For 8 tin-doped crystals that contain silicon we calculated the distance to the site's neighbours, gap between filled and empty levels and change in volume per atom with PBEsol, using the unnamed plane-wave code, and the results are collected in the following table.

```json
[
  {"crystal": "Sr3SiO", "crystal structure": "Pnma", "defect": "Sn-doped, cell of 40 atoms", "mean distance to neighbours (Å)": 3.43, "gap between filled and empty levels (eV)": 0.19, "change in volume (%)": 0.8},
  {"crystal": "CdSiP2", "crystal structure": "I-42d", "defect": "Sn-doped, cell of 32 atoms", "mean distance to neighbours (Å)": 2.65, "gap between filled and empty levels (eV)": 0.00, "change in volume (%)": 0.9},
  {"crystal": "SiS2", "crystal structure": "I-42d", "defect": "Sn-doped, cell of 48 atoms", "mean distance to neighbours (Å)": 2.41, "gap between filled and empty levels (eV)": 2.62, "change in volume (%)": 1.7},
  {"crystal": "ZnSiP2", "crystal structure": "I-42d", "defect": "Sn-doped, cell of 32 atoms", "mean distance to neighbours (Å)": 2.47, "gap between filled and empty levels (eV)": 1.16, "change in volume (%)": 2.2},
  {"crystal": "Cu2SiS3", "crystal structure": "Cc", "defect": "Sn-doped, cell of 36 atoms", "mean distance to neighbours (Å)": 2.44, "gap between filled and empty levels (eV)": 0.65, "change in volume (%)": 2.3},
  {"crystal": "WSi2", "crystal structure": "P6_222", "defect": "Sn-doped, cell of 27 atoms", "mean distance to neighbours (Å)": 2.71, "gap between filled and empty levels (eV)": 0.00, "change in volume (%)": 2.6},
  {"crystal": "SiN2", "crystal structure": "Pa-3", "defect": "Sn-doped, cell of 48 atoms", "mean distance to neighbours (Å)": 2.08, "gap between filled and empty levels (eV)": 4.63, "change in volume (%)": 2.9},
  {"crystal": "SrSiO3", "crystal structure": "cubic perovskite", "defect": "Sn-doped, cell of 40 atoms", "mean distance to neighbours (Å)": 2.00, "gap between filled and empty levels (eV)": 2.54, "change in volume (%)": 4.5}
]
```

The distance to the site's neighbours is almost identical for Sn-doped SiS2 and Sn-doped Cu2SiS3, 2.41 Å against 2.44 Å, yet their gaps between filled and empty levels differ clearly, 2.62 eV against 0.65 eV. On the whole, the gap between filled and empty levels goes down as the distance to the site's neighbours goes up: where the distance to the site's neighbours is larger, the gap between filled and empty levels tends to be smaller. The tendency does not hold everywhere. Compare Sn-doped Sr3SiO and Sn-doped CdSiP2: the distance to the site's neighbours is 3.43 Å for Sn-doped Sr3SiO and 2.65 Å for Sn-doped CdSiP2, while the gap between filled and empty levels is 0.19 eV for Sn-doped Sr3SiO and 0.00 eV for Sn-doped CdSiP2, so the gap between filled and empty levels of Sn-doped Sr3SiO is larger.